Results for crystals that contain indium: formation energy, Fermi velocity, density of states near the Fermi level and volume per atom

In the table, calculated values of the formation energy, Fermi velocity, density of states near the Fermi level and volume per atom are given for 13 crystals that contain indium. The calculations were performed with SIESTA 5.4.2 at the PBEsol level.

```
crystal,structure,formation energy (eV/atom),mean Fermi velocity (×10⁵ m/s),DOS within 0.2 eV of the Fermi level (states/eV per atom),volume per atom (Å³)
TiInFeCo,F-43m,-0.1646,2.16,0.32,13.4
Cr2In,I4/mmm,0.3111,2.88,0.91,14.3
InCd2N,R-3m,0.2486,5.10,0.42,18.4
InAgTeS,R3m,-0.2574,5.20,0.38,22.9
LiIn2Ru,Heusler,-0.1393,6.38,0.50,16.9
ScInAu2,Heusler,-0.6877,7.26,0.44,18.8
InNi2Sn,Heusler,-0.0345,8.04,0.32,15.4
InAuPtSn,P3m1,-0.3140,8.73,0.43,21.3
GaInTe2,R-3m,-0.2809,9.17,0.43,27.3
InPtSn,half-Heusler,-0.4587,10.60,0.31,22.2
GaInSb2,C222,-0.0078,11.01,0.38,25.3
InAg,CsCl type,0.0553,11.97,0.38,20.3
InCd3,Immm,0.0468,12.59,0.31,22.5
```

The Fermi velocity and the volume per atom are found to rise together in most cases. Not every pair fits. For InAg the Fermi velocity is 11.97 ×10⁵ m/s and the volume per atom is 20.3 Å³. For InAgTeS they are 5.20 ×10⁵ m/s and 22.9 Å³. The volume per atom of InAg is smaller, although its Fermi velocity is higher. Of all entries, GaInTe2 has the largest volume per atom and TiInFeCo the smallest, with 27.3 Å³ and 13.4 Å³ respectively.